This table gathers 6 crystals of space group I-4m2 that contain nitrogen and gives the band gap and lattice parameter a of each, as PW91 predicts them in SIESTA.

| crystal | band gap (eV) | a (Å) |
|---|---|---|
| Sc5In2N7 | 1.708 | 3.5181 |
| Al3P2N | 0.834 | 3.6704 |
| Sc5Sb2N7 | 0.000 | 3.5965 |
| Al3As2N | 0.217 | 3.7785 |
| Sc5Al2N7 | 1.922 | 3.3612 |
| Al3Sb2N | 0.000 | 3.9979 |

- Between Sc5Al2N7, at 3.3612 Å, and Al3Sb2N, at 3.9979 Å, lie the lattice parameters a of all the other crystals.
- Where the band gap is larger, the lattice parameter a tends to be smaller.
- The trend does not hold for Al3As2N and Sc5Sb2N7. The band gap of Al3As2N (0.217 eV) exceeds that of Sc5Sb2N7 (0.000 eV), while the lattice parameter a of Al3As2N (3.7785 Å) is larger than the 3.5965 Å of Sc5Sb2N7.